## Volume per atom, effective hole mass and effective electron mass computed for crystals that contain aluminium

Listed below are 9 crystals that contain aluminium together with their volume per atom, effective hole mass and effective electron mass. All values were obtained from LDA calculations performed in CP2K 2026.2.

```
crystal     structure  volume per atom (Å³)  hole mass (mₑ)  electron mass (mₑ)
LaYScAlO6          R3                11.949             1.8                 0.8
AlGaIn2S6          R3                19.303             0.6                 0.1
AlGa2BN4          R3m                 9.598             0.6                 0.4
Al2Ag2SeS3         C2                20.903             0.5                 0.2
YAl2InN4         P3m1                13.149             0.5                 0.2
Al2Ag2Se3S         C2                22.445             0.4                 0.1
AlGaAsP           R3m                21.039             0.2                 0.1
AlIn3As2P2       Cmm2                24.801             0.1                 0.1
Ga3AlAs4           Cm                22.233             0.1                 0.1
```

Across the table, the volume per atom mostly falls as the effective hole mass rises, though not in every case. One case that departs from this is LaYScAlO6, whose effective hole mass of 1.8 mₑ exceeds the 0.6 mₑ of AlGa2BN4, while its volume per atom of 11.949 Å³ is larger than the 9.598 Å³ of AlGa2BN4. The 3 crystals that contain arsenic have a mean effective hole mass of 0.1 mₑ, compared with 0.7 mₑ for the others.